### Comparing minimum direct gaps across crystals that contain zinc

The table gives calculated minimum direct gaps for 12 crystals that contain zinc. The calculations were done in VASP 6.6.1 at the PBEsol+U level. We did not relax the structures in this step. They had already been relaxed with PBEsol. The mean atomic mass column is simply worked out from each formula.

```
crystal	structure	mean atomic mass (u)	minimum direct gap (eV)
Mg4ZnO5	I4/mmm	24.3	3.7
ZnCdC2O6	R-3	29.8	4.4
KZnF3	cubic perovskite	32.3	5.6
ZnF2	rutile	34.5	4.5
Zn3AlInO6	R3m	39.4	1.8
ZnS	zinc blende	48.7	2.6
Zn3SeS2	Imm2	56.5	2.1
CdZnS2	P3m1	60.5	1.5
Zn2Sn2AsP3	C2	67.0	0.7
Mg2ZnHg3O6	C2/m	67.6	1.9
Zn2Be2Te3S	Cm	70.5	1.4
Zn2Cd2Te3S	Cm	96.3	0.6
```

In general, the mean atomic mass goes down as the minimum direct gap goes up, although not in every case. One case that goes against this is KZnF3 compared with Mg4ZnO5. With a minimum direct gap of 5.6 eV against 3.7 eV, KZnF3 has the larger minimum direct gap, but its mean atomic mass of 32.3 u is higher than the 24.3 u of Mg4ZnO5.

We split the table into the 5 crystals that contain sulfur and the others. The mean minimum direct gap is 1.6 eV for the first group and 3.2 eV for the second. The largest minimum direct gap we found belongs to KZnF3, at 5.6 eV. The smallest belongs to Zn2Cd2Te3S, at 0.6 eV.